**Maximum gap near the Fermi level and maximum atomic spin moment of point defects in crystals that contain oxygen**

Below are the maximum gap near the Fermi level and maximum atomic spin moment of 9 point defects in crystals that contain oxygen. All values were calculated with PBE, using SIESTA. The structures used here are those relaxed with PBEsol.

\begin{tabular}{lrrrr}
\hline
crystal & crystal structure & defect & max. gap near the Fermi level (eV) & max. spin moment of an atom (μB) \\
\hline
ZrO2 & Pnma & 6.25\% N & 2.691 & 0.66 \\
NaNbO3 & R-3 & Nb-on-Na antisite, cell of 40 atoms & 2.825 & 1.15 \\
Na2GeO3 & Cmc2\_1 & Al-doped, cell of 36 atoms & 2.999 & 0.40 \\
NaLaScNbO6 & C2/m & Ba-doped, cell of 40 atoms & 3.050 & 0.17 \\
NaLiTa2O6 & R3 & Li vacancy, cell of 39 atoms & 3.058 & 0.08 \\
ZrHfO4 & Pban & Ta-doped, cell of 24 atoms & 3.567 & 0.68 \\
LiNbO3 & R-3 & Zr-doped, cell of 40 atoms & 3.829 & 0.08 \\
HfO2 & Pca2\_1 & Hf vacancy, cell of 23 atoms & 3.975 & 0.87 \\
SiO2 & P3\_221 & 5.56\% N & 4.069 & 0.71 \\
\hline
\end{tabular}

Highest value of maximum gap near the Fermi level: SiO2 with 5.56% N, 4.069 eV. Lowest value: ZrO2 with 6.25% N, 2.691 eV. No clear connection between the maximum gap near the Fermi level and the maximum atomic spin moment can be seen here.